The table lists minimum direct gaps for 8 crystals that contain aluminium, calculated with SCAN in VASP. The structures used here were relaxed with PBE in advance. Mean atomic masses are fixed by the formulas and need no calculation.

| crystal | mean atomic mass (u) | minimum direct gap (eV) |
|---|---|---|
| GaAl3As4 (R3m) | 56 | 1.3 |
| AlIn3N4 (R3m) | 53 | 0.3 |
| CaHfAl2O6 (R32) | 37 | 4.3 |
| Ba2TaAlO6 (P4/mmm) | 58 | 1.7 |
| LaScAl2O6 (R32) | 33 | 4.3 |
| AlAgSe2 (I-42d) | 73 | 1.5 |
| Al3Ga2Sb4As (R3m) | 78 | 0.2 |
| Y2ScAlN4 (Pmm2) | 38 | 1.7 |

As mean atomic mass rises, minimum direct gap mostly falls. Ba2TaAlO6 and AlIn3N4 break the pattern. The mean atomic mass of Ba2TaAlO6 is higher (58 u against 53 u), but its minimum direct gap is larger (1.7 eV against 0.3 eV). Mean minimum direct gap: 3.4 eV for the 3 crystals that contain oxygen, 1.0 eV for the rest.